Calculated band gaps of crystals that contain sodium

Listed below are 7 crystals that contain sodium together with their band gaps. These values were obtained from PBEsol calculations in CP2K 2026.2. The calculations were performed on structures that had been relaxed beforehand with r2SCAN. The values of mean atomic mass were taken from the formulas and are not outputs of the calculations.

| crystal | structure | band gap (eV) | mean atomic mass (u) |
|---|---|---|---|
| NaNbO3 | cubic perovskite | 1.545 | 33 |
| NaMnO2 | C2/m | 0.802 | 27 |
| NaLaHfSnO6 | I-4 | 3.973 | 56 |
| KNaNb2O6 | R3m | 2.289 | 34 |
| NaNiO2 | C2/m | 0.000 | 28 |
| NaNbO3 | P4/mbm | 1.584 | 33 |
| NaLaHfTiO6 | F-43m | 2.289 | 48 |

In general, crystals with a larger band gap also have a higher mean atomic mass, although the relation is not strict. The tendency is not followed by NaMnO2 and NaNiO2. Here NaMnO2 has the larger band gap, 0.802 eV compared with 0.000 eV, while its mean atomic mass of 27 u is lower than the value of 28 u for NaNiO2. Of the crystals in the table, NaLaHfSnO6 has the largest band gap, at 3.973 eV, and NaNiO2 has the smallest, at 0.000 eV. The calculations say nothing about whether these crystals can be made, and some of them have so far existed only on paper.